A look at bulk modulus and shear modulus in crystals of four elements

What follows are the calculated bulk modulus and shear modulus of 10 crystals of four elements. The method was MACE-MPA-0, and the program was MACE 0.3.16. No calculation was needed for the mean atomic mass. The chemical formula fixes it.

```
crystal,structure,mean atomic mass (u),bulk modulus (GPa),shear modulus (GPa)
Al5InSbN5,P3m1,37,106.63,40.66
Ba2HfRuO6,Fm-3m,65,166.77,84.91
NbCrWN3,P3m1,62,339.66,142.95
Ti5GeSnC5,Cm,41,177.73,85.42
ZrSi5Ge2C4,R3,35,117.08,51.31
Al3Ga2AsN4,Imm2,35,139.33,65.33
TiNbCo8W2,R3m,82,215.87,88.57
TiTaNb2Re4,P2/m,145,298.38,115.08
Sc2TiSbO6,R3,36,142.01,45.58
Zn8TeSe3S4,P3m1,63,58.55,25.90
```

The shear modulus is highest for NbCrWN3 (142.95 GPa) and lowest for Zn8TeSe3S4 (25.90 GPa). Crystals with a higher bulk modulus tend to have a higher shear modulus as well. The tendency does not hold for Sc2TiSbO6 and ZrSi5Ge2C4. Of the two, Sc2TiSbO6 has the higher bulk modulus, at 142.01 GPa compared with 117.08 GPa. But its shear modulus of 45.58 GPa is lower than the 51.31 GPa of ZrSi5Ge2C4. Among the crystals, 3 contain niobium. Their mean shear modulus is 115.53 GPa, compared with 57.02 GPa for the others.